Mean nearest-neighbour distance, effective electron mass and effective hole mass for crystals that contain sodium

Below are mean nearest-neighbour distance, effective electron mass and effective hole mass for 13 crystals that contain sodium. The values were computed with PBE, using GPAW 26.7.0.

| crystal | mean nearest-neighbour distance (Å) | electron mass (mₑ) | hole mass (mₑ) |
|---|---|---|---|
| Na2SO (P31m) | 2.057 | 0.5 | 2.88 |
| Na2CuBr2Cl (P3m1) | 2.781 | 0.3 | 2.36 |
| Na4BrF3 (Pm-3m) | 2.606 | 0.5 | 1.82 |
| NaMn2InS4 (I-42m) | 2.451 | 1.7 | 1.76 |
| K4NaCl5 (C2/m) | 3.050 | 0.4 | 1.76 |
| K5NaSe3 (P-62m) | 3.091 | 0.3 | 1.72 |
| Na2NbPS6 (R3) | 2.242 | 0.9 | 1.66 |
| NaLiS2 (P-6m2) | 2.472 | 0.5 | 1.56 |
| NaLiNbPS6 (R3) | 2.210 | 1.3 | 1.34 |
| NaCl (CsCl type) | 3.035 | 0.4 | 1.31 |
| Na2TaNbS6 (R3) | 2.407 | 0.5 | 0.93 |
| NaBiTeSe (P3m1) | 2.896 | 0.5 | 0.31 |
| NaCaIn3P4 (P-43m) | 2.670 | 0.1 | 0.21 |

The mean nearest-neighbour distance of K5NaSe3, 3.091 Å, is the largest in the table. That of Na2SO, 2.057 Å, is the smallest. The table shows a tendency toward a smaller mean nearest-neighbour distance in crystals with a larger effective electron mass.

The tendency does not hold for NaMn2InS4 and Na2SO. Although the effective electron mass of NaMn2InS4 (1.7 mₑ) is larger than that of Na2SO (0.5 mₑ), its mean nearest-neighbour distance (2.451 Å) is larger than that of Na2SO (2.057 Å). The same departure occurs for K4NaCl5 relative to NaCaIn3P4: with effective electron mass at 0.4 mₑ against 0.1 mₑ, the mean nearest-neighbour distance of K4NaCl5 is larger, at 3.050 Å against 2.670 Å.